Degree of spin polarisation near the Fermi level and net spin moment per atom of crystals of two elements

For 10 crystals of two elements, we compute the degree of spin polarisation near the Fermi level and net spin moment per atom with PBE, using GPAW, and collect the results in the table below.

<table>
<tr><th>crystal</th><th>degree of spin polarisation (%)</th><th>net moment per atom (μB)</th></tr>
<tr><td>AlCo (P2/m)</td><td>18.8</td><td>0.19</td></tr>
<tr><td>Co3Ge2 (P-6m2)</td><td>33.1</td><td>0.43</td></tr>
<tr><td>CrAs (Pnma)</td><td>6.7</td><td>1.22</td></tr>
<tr><td>Cr2Te3 (R-3)</td><td>82.8</td><td>1.21</td></tr>
<tr><td>MnO (rock salt)</td><td>41.6</td><td>2.37</td></tr>
<tr><td>GaNi3 (Cu3Au type)</td><td>48.4</td><td>0.20</td></tr>
<tr><td>Co5Ru (P2/m)</td><td>43.1</td><td>1.40</td></tr>
<tr><td>Fe4P (P-43m)</td><td>24.1</td><td>1.56</td></tr>
<tr><td>CrRh3 (Cu3Au type)</td><td>35.6</td><td>0.31</td></tr>
<tr><td>FeCo (C2/m)</td><td>64.0</td><td>2.19</td></tr>
</table>

At 82.8 %, the degree of spin polarisation near the Fermi level of Cr2Te3 is the highest degree of spin polarisation near the Fermi level in the table. The lowest degree of spin polarisation near the Fermi level belongs to CrAs, with 6.7 %. The degree of spin polarisation near the Fermi level does not follow the net spin moment per atom in any clear way here. With a net spin moment per atom of 1.22 μB for CrAs and 1.21 μB for Cr2Te3, the two crystals are almost equal in this respect, yet the degree of spin polarisation near the Fermi level is 6.7 % for CrAs and 82.8 % for Cr2Te3.